## Computed electron affinity, surface energy, ionisation energy and band gap of films that contain tin

For 8 films that contain tin, the electron affinity, surface energy, ionisation energy and band gap given below were calculated with PBE using CP2K.

```
crystal            crystal structure    film  electron affinity (eV)  surface energy (J/m²)  ionisation energy (eV)  band gap (eV)
SnSiO4(110)                 I4_1/amd   9.3 Å                   6.103                  0.951                    7.83          1.728
HfSnO4(100)                  P-42_1m   9.7 Å                   5.451                  1.191                    7.83          2.377
SnO2(010)                       Pbcn   8.7 Å                   6.502                  1.267                    7.37          0.872
SnS2(110)                      I-42d  13.0 Å                   5.103                  0.489                    6.58          1.475
GeSnTeS(010)                      Cm   4.2 Å                   3.814                  0.181                    4.92          1.103
MgSn2O3(010)                  P2_1/m   4.0 Å                   2.826                  0.579                    4.85          2.025
Ge2SnTeSe2(11-20)               P3m1   8.3 Å                   4.023                  0.199                    4.82          0.798
SnPb4S5(11-20)                  R-3m   8.4 Å                   3.249                  0.249                    4.39          1.137
```

The electron affinity and the ionisation energy tend to rise together in this table. Take SnO2(010) and HfSnO4(100). The electron affinity of SnO2(010) is larger, 6.502 eV against 5.451 eV, but its ionisation energy, 7.37 eV, is lower than that of HfSnO4(100), 7.83 eV. The mean ionisation energy is 6.97 eV for the 4 crystals that contain oxygen and 5.18 eV for all other crystals in the table.